### Films with (11-20) faces that contain sulfur: minimum direct gap and ionisation energy

The table lists minimum direct gap and ionisation energy for 10 films with (11-20) faces that contain sulfur, calculated with HSE06@PBE in GPAW 26.7.0. Before these calculations, all structures were relaxed with r2SCAN.

```
crystal,crystal structure,film,minimum direct gap (eV),ionisation energy (eV)
CdZnS2(11-20),R3m,9.9 Å,2.9,6.69
La2SO2(11-20),P-3m1,4.0 Å,4.1,5.28
CdS(11-20),wurtzite,4.1 Å,3.3,6.85
HgPbS2(11-20),R3m,8.2 Å,2.4,5.74
Zn3SeS2(11-20),P3m1,5.8 Å,3.4,6.67
MgCdS2(11-20),R-3m,3.8 Å,2.5,6.28
KInS2(11-20),R-3m,5.8 Å,2.7,5.30
Li2S(11-20),P6_3/mmc,5.8 Å,3.9,5.74
CdPbTeS(11-20),R3m,4.2 Å,2.8,5.56
PbS(11-20),P6_3mc,6.2 Å,1.8,5.48
```

Among these crystals, La2SO2(11-20) has the largest minimum direct gap, 4.1 eV, and PbS(11-20) has the smallest, 1.8 eV. The ionisation energy and the minimum direct gap vary largely independently of one another across the table. Averaged over the 3 crystals that contain lead, the minimum direct gap is 2.3 eV, while the remaining crystals average 3.3 eV.